# Point defects in crystals that contain cobalt: distance to the site's neighbours and density of states near the Fermi level

Calculated with PBE in VASP, the distance to the site's neighbours and density of states near the Fermi level of 11 point defects in crystals that contain cobalt are listed here.

```
crystal      crystal structure                      defect  mean distance to neighbours (Å)  DOS within 0.4 eV of the Fermi level (states/eV per atom)
ScCo2              cubic Laves                      25% Zr                           2.8907                                                      1.220
Sr2CoH6                  Fm-3m  Sb-doped, cell of 36 atoms                           2.8300                                                      0.123
Ti4Al7Co                  Pmmm                    14.3% Zn                           2.8052                                                      0.673
CoIr2Si6                 P-3m1  Ga-doped, cell of 36 atoms                           2.7415                                                      0.363
TaCo2Ru                 P4/mmm                    12.5% Pd                           2.6620                                                      1.084
CoNiSi4                   R-3m  Sn-doped, cell of 24 atoms                           2.6413                                                      0.229
Al6CoAg3                  P3m1  Pb-doped, cell of 30 atoms                           2.6111                                                      0.301
MnFe2Co2Ni7               Pmmm                    14.3% Cu                           2.5450                                                      0.829
TaCo6Mo                 P4/mmm  Re-doped, cell of 32 atoms                           2.5130                                                      0.890
FeCo                 CsCl type                      25% Ru                           2.5005                                                      0.760
CoNi2Si6                 P-3m1                    4.17% In                           2.4893                                                      0.214
```

Across these crystals, density of states near the Fermi level and distance to the site's neighbours appear unrelated. The largest distance to the site's neighbours is that of ScCo2 with 25% Zr, at 2.8907 Å, and the smallest is that of CoNi2Si6 with 4.17% In, at 2.4893 Å. The 3 crystals that contain nickel have a mean distance to the site's neighbours of 2.5585 Å, the others one of 2.6942 Å.